Crystals that contain tin: calculated minimum direct gaps

For 12 crystals that contain tin, the minimum direct gaps given below were obtained from G0W0@HSE06 calculations performed with VASP 6.6.1. The structures entering these calculations had been optimized with HSE06. The mean atomic mass is not a calculated quantity but follows directly from the chemical formula. These results do not imply that all of the crystals can be prepared. Calculations of this kind are silent on that question, and some of the structures are hypothetical.

```json
[
  {"crystal": "SnO2", "structure": "Fd-3m", "minimum direct gap (eV)": 4.57, "mean atomic mass (u)": 50.24},
  {"crystal": "Cd2Sn2AsP3", "structure": "C2", "minimum direct gap (eV)": 1.03, "mean atomic mass (u)": 78.76},
  {"crystal": "CaSn2PbO6", "structure": "P4/mmm", "minimum direct gap (eV)": 3.91, "mean atomic mass (u)": 58.07},
  {"crystal": "Li8SnPbO8", "structure": "Amm2", "minimum direct gap (eV)": 4.72, "mean atomic mass (u)": 28.30},
  {"crystal": "Li8ZrSnO8", "structure": "Amm2", "minimum direct gap (eV)": 6.34, "mean atomic mass (u)": 21.86},
  {"crystal": "ZrSnPb2O6", "structure": "P4/mmm", "minimum direct gap (eV)": 3.59, "mean atomic mass (u)": 72.03},
  {"crystal": "ZnSnAs2", "structure": "I-42d", "minimum direct gap (eV)": 0.77, "mean atomic mass (u)": 83.48},
  {"crystal": "BaSrSnO4", "structure": "Cmc2_1", "minimum direct gap (eV)": 5.26, "mean atomic mass (u)": 58.24},
  {"crystal": "BaSnPbO4", "structure": "Cmc2_1", "minimum direct gap (eV)": 4.78, "mean atomic mass (u)": 75.32},
  {"crystal": "SrCaSn2O6", "structure": "P4/mmm", "minimum direct gap (eV)": 4.22, "mean atomic mass (u)": 46.11},
  {"crystal": "SnSiO4", "structure": "F-43m", "minimum direct gap (eV)": 7.07, "mean atomic mass (u)": 35.13},
  {"crystal": "Li8SiSnO8", "structure": "Amm2", "minimum direct gap (eV)": 6.86, "mean atomic mass (u)": 18.35}
]
```

As a rule, though not without exceptions, crystals whose mean atomic mass is higher have a smaller minimum direct gap. An exception is BaSrSnO4: its mean atomic mass (58.24 u) is higher than that of SrCaSn2O6 (46.11 u), yet its minimum direct gap (5.26 eV) is larger than that of SrCaSn2O6 (4.22 eV). For the 3 crystals that contain lithium, the mean minimum direct gap amounts to 5.97 eV. The remaining crystals average 3.91 eV.